# Computed density, volume per atom and density of states near the Fermi level for a set of crystals of four elements

For 14 crystals of four elements, the density, volume per atom and density of states near the Fermi level were calculated with PBEsol using VASP, and the results are gathered in the following table. The column of mean atomic masses stands apart from the rest, as these values follow from the formula rather than from the calculations.

| crystal | density (g/cm³) | mean atomic mass (u) | volume per atom (Å³) | DOS within 0.2 eV of the Fermi level (states/eV per atom) |
|---|---|---|---|---|
| KScNb2O6 (P4/mmm) | 4.77 | 37 | 12.747 | 0.50 |
| HfCoNiSi2 (Cccm) | 8.95 | 70 | 13.076 | 0.58 |
| PtPbTeS (R3m) | 9.89 | 140 | 23.583 | 0.40 |
| CoNiPd2Ge4 (Pm) | 8.98 | 78 | 14.360 | 0.31 |
| La2PtSiO6 (R-3) | 8.28 | 60 | 11.975 | 0.77 |
| CoCuAuSn (P3m1) | 10.96 | 110 | 16.595 | 0.64 |
| Ti3Co3Si2Ge (P-6) | 6.48 | 50 | 12.785 | 0.78 |
| Al2GaPN4 (I-42m) | 3.97 | 26 | 11.006 | 0.16 |
| GeSnPb3C3 (Pmm2) | 8.65 | 106 | 20.372 | 0.19 |
| Zr3GaMo3Sn (R3) | 8.68 | 94 | 17.942 | 1.12 |
| LuZnFeO4 (R3m) | 7.31 | 51 | 11.685 | 0.51 |
| CeCdCuO4 (I4mm) | 7.30 | 54 | 12.346 | 0.16 |
| La6MgInC2 (P4/mmm) | 5.92 | 100 | 27.933 | 1.10 |
| NiCuAg2Sn2 (Immm) | 9.16 | 96 | 17.385 | 0.45 |

The highest density in the table is found for CoCuAuSn, namely 10.96 g/cm³, and the lowest for Al2GaPN4, namely 3.97 g/cm³. There is a general tendency for the mean atomic mass to increase along with the density: a higher density usually goes together with a higher mean atomic mass.

The comparison between HfCoNiSi2 and La6MgInC2 does not fit this picture. The density of HfCoNiSi2 is 8.95 g/cm³, higher than the 5.92 g/cm³ of La6MgInC2, but the mean atomic mass of HfCoNiSi2 is lower, at 70 u compared with 100 u. That La6MgInC2 is less dense than HfCoNiSi2 even though its atoms are heavier is explained by the room they occupy: 27.933 Å³ per atom in La6MgInC2, compared with 13.076 Å³ in HfCoNiSi2. The 4 crystals that contain tin have a mean density of 9.36 g/cm³, while the remaining ones have a mean of 7.18 g/cm³. The calculations do not indicate whether every crystal listed here can be made, and some of them are so far known only on paper.